The distance to the site's neighbours and change in volume per atom of 11 point defects in crystals that contain arsenic are listed in the table below. All values were calculated at the GFN1-xTB level with tblite.

| crystal | crystal structure | defect | mean distance to neighbours (Å) | change in volume (%) |
|---|---|---|---|---|
| GaAlAs2 | P3m1 | Be-doped, cell of 36 atoms | 2.3397 | −1.6 |
| Ga6SbAs5 | P31m | Si-doped, cell of 36 atoms | 2.3808 | −0.2 |
| Al2In5AsP6 | Imm2 | 20% Sn | 2.5188 | −0.8 |
| Ga3As2P | P3m1 | Zn-doped, cell of 24 atoms | 2.5377 | 0.2 |
| In6As3P2N | P3m1 | 16.7% Ge | 2.6775 | 0.2 |
| Al5As4P | R3m | Cd-doped, cell of 30 atoms | 2.6832 | 2.2 |
| AlGa2As3 | Imm2 | Te-doped, cell of 30 atoms | 2.6833 | 3.3 |
| Al3As2P | Imm2 | Cd-doped, cell of 30 atoms | 2.6863 | 2.2 |
| Ga2InAsP2 | I-4m2 | Te-doped, cell of 30 atoms | 2.6995 | 3.0 |
| Al2Ga2SbAs3 | Amm2 | Cd-doped, cell of 48 atoms | 2.7118 | 1.1 |
| InAs | zinc blende | Cl-doped, cell of 32 atoms | 2.7811 | 1.6 |

- The change in volume per atom ranges from −1.6 % for Be-doped GaAlAs2 to 3.3 % for Te-doped AlGa2As3.
- On the whole, crystals with a larger change in volume per atom are found to have a larger distance to the site's neighbours.
- Contrary to this tendency, Te-doped AlGa2As3 has a larger change in volume per atom than Cl-doped InAs (3.3 % against 1.6 %), while its distance to the site's neighbours is smaller (2.6833 Å against 2.7811 Å).